# Calculated formation energy, electron–phonon coupling constant and basal-plane product of resistivity and mean free path of crystals of space group I4/mmm

The formation energy, electron–phonon coupling constant and basal-plane product of resistivity and mean free path shown here for 7 crystals of space group I4/mmm come from PBEsol calculations run in the unnamed code.

| crystal | formation energy (eV/atom) | electron–phonon coupling λ | basal-plane product of resistivity and mean free path (×10⁻¹⁶ Ω m²) |
|---|---|---|---|
| LiCu2P2 | −0.3629 | 0.2 | 17.45 |
| Nb2Mo3 | −0.1248 | 0.3 | 7.48 |
| MoGe2 | −0.2433 | 0.2 | 51.72 |
| CaAg2Ge2 | −0.3495 | 0.3 | 17.82 |
| YAg2B2C | −0.1097 | 0.4 | 13.67 |
| LaCo2Ge2 | −0.6313 | 0.2 | 19.26 |
| Ta3Mo2 | −0.1668 | 0.5 | 5.89 |

The basal-plane product of resistivity and mean free path and the electron–phonon coupling constant mostly move in opposite directions, so a larger basal-plane product of resistivity and mean free path usually means a smaller electron–phonon coupling constant. CaAg2Ge2 and LiCu2P2 go against the trend. With 17.82 ×10⁻¹⁶ Ω m² against 17.45 ×10⁻¹⁶ Ω m², CaAg2Ge2 has the larger basal-plane product of resistivity and mean free path, yet its electron–phonon coupling constant of 0.3 is larger than the 0.2 of LiCu2P2. MoGe2 comes out on top for basal-plane product of resistivity and mean free path with 51.72 ×10⁻¹⁶ Ω m², while Ta3Mo2 sits at the bottom with 5.89 ×10⁻¹⁶ Ω m². For the 3 crystals that contain germanium, the mean basal-plane product of resistivity and mean free path comes to 29.60 ×10⁻¹⁶ Ω m². The remaining crystals average 11.12 ×10⁻¹⁶ Ω m².